Computed density and volume per atom of crystals that contain iron

We calculate the density and volume per atom of 10 crystals that contain iron with PBE in VASP and collect the values in the table below. We obtain the mean atomic mass from the formula, not from the calculations.

```
crystal                    mean atomic mass (u)  density (g/cm³)  volume per atom (Å³)
FeSi (P6/mmm)                             41.97              5.4                 13.01
Fe2Ir (antifluorite)                     101.30             11.8                 14.27
FeBiO4 (F-43m)                            54.80              7.7                 11.78
FePt (zinc blende)                       125.46             11.1                 18.81
FePb2O4 (I4/mmm)                          76.32              8.0                 15.93
K2FeO3 (P6/mmm)                           30.34              2.4                 21.29
Mg4FeO3 (P4/mmm)                          25.13              3.9                 10.76
Fe2C3 (P-3m1)                             29.54              6.2                  7.91
Al3Fe (P4_2/mnm)                          34.20              3.6                 15.63
AlFeB3 (cubic perovskite)                 23.05              3.5                 11.02
```

The table shows a tendency for the density to increase with the mean atomic mass. Compare K2FeO3 with Mg4FeO3: K2FeO3 has the higher mean atomic mass (30.34 u versus 25.13 u) but the lower density (2.4 g/cm³ versus 3.9 g/cm³). Why is K2FeO3 less dense despite its heavier atoms? Each atom of K2FeO3 occupies 21.29 Å³, while an atom of Mg4FeO3 occupies 10.76 Å³, and this larger volume outweighs the higher mass. The tendency fails again for Al3Fe against Fe2C3. With 34.20 u, Al3Fe has a higher mean atomic mass than Fe2C3 with 29.54 u, while its density, 3.6 g/cm³, is lower than the 6.2 g/cm³ of Fe2C3. Although the atoms of Al3Fe are heavier, Al3Fe is the less dense crystal because they take up more room: 15.63 Å³ per atom against 7.91 Å³ for Fe2C3. Density is mean atomic mass divided by volume per atom, so the larger volume outweighs the extra mass. Of all entries, Fe2Ir reaches the highest density (11.8 g/cm³), while K2FeO3 stays at the lowest (2.4 g/cm³).